# Mean nearest-neighbour distance and density of crystals of space group Amm2

Below are 10 crystals of space group Amm2. Their mean nearest-neighbour distance and density were calculated with PBEsol. The program was GPAW. Note the difference between the columns. The mean atomic mass follows from the formula, not from the calculations.

| crystal | mean nearest-neighbour distance (Å) | density (g/cm³) | mean atomic mass (u) |
|---|---|---|---|
| NiWSi | 2.4155 | 12.3 | 90.21 |
| BaCdPb2 | 3.1933 | 7.9 | 166.03 |
| GaPt | 2.5673 | 13.1 | 132.40 |
| MoPN3 | 1.7106 | 4.2 | 33.79 |
| Cu2SeSO8 | 1.6399 | 4.4 | 30.51 |
| LiPb | 3.0404 | 7.8 | 107.07 |
| NiPdGe | 2.3885 | 9.9 | 79.25 |
| Ta2CS | 2.1760 | 11.9 | 101.49 |
| Ca2ZrTiO6 | 2.0017 | 4.1 | 31.52 |
| Si5GeSnC | 2.2014 | 4.0 | 42.97 |

The largest mean nearest-neighbour distance in the table belongs to BaCdPb2, at 3.1933 Å. The smallest belongs to Cu2SeSO8, at 1.6399 Å. The mean nearest-neighbour distance and the mean atomic mass tend to rise together. There may be exceptions. The tendency does not hold for NiPdGe and Ta2CS. The mean nearest-neighbour distance of NiPdGe is 2.3885 Å, that of Ta2CS is 2.1760 Å. The mean atomic mass of NiPdGe is 79.25 u, that of Ta2CS is 101.49 u, so it is lower for NiPdGe. The mean nearest-neighbour distance of Ta2CS is 2.1760 Å, close to the 2.2014 Å of Si5GeSnC. Yet the mean atomic mass of Ta2CS is 101.49 u, while that of Si5GeSnC is 42.97 u.